# A comparison of volume per atom and density across crystals of space group P-4m2

For 6 crystals of space group P-4m2, we collect here the volume per atom and density as obtained from revPBE+D3 calculations carried out in SIESTA. The column for mean atomic mass is derived from the chemical formula rather than from the calculations.

```
crystal,mean atomic mass (u),volume per atom (Å³),density (g/cm³)
ZnPbTe2,132,37.8,5.79
ZnCdTe2,108,31.9,5.64
ZnHgSe2,106,25.1,7.01
MgZnTe2,86,31.2,4.58
Zn2SeS,60,20.8,4.82
ZnCdO2,52,14.6,5.96
```

The largest volume per atom in the table belongs to ZnPbTe2 (37.8 Å³), and the smallest to ZnCdO2 (14.6 Å³). On the whole, the mean atomic mass is higher where the volume per atom is larger, although the trend is not strict. Not every pair follows this pattern. Although MgZnTe2 has a larger volume per atom than ZnHgSe2, 31.2 Å³ versus 25.1 Å³, its mean atomic mass of 86 u is lower than that of ZnHgSe2, which is 106 u. If we separate the 3 crystals that contain tellurium from the rest, their mean volume per atom is 33.6 Å³, against 20.2 Å³ for the others.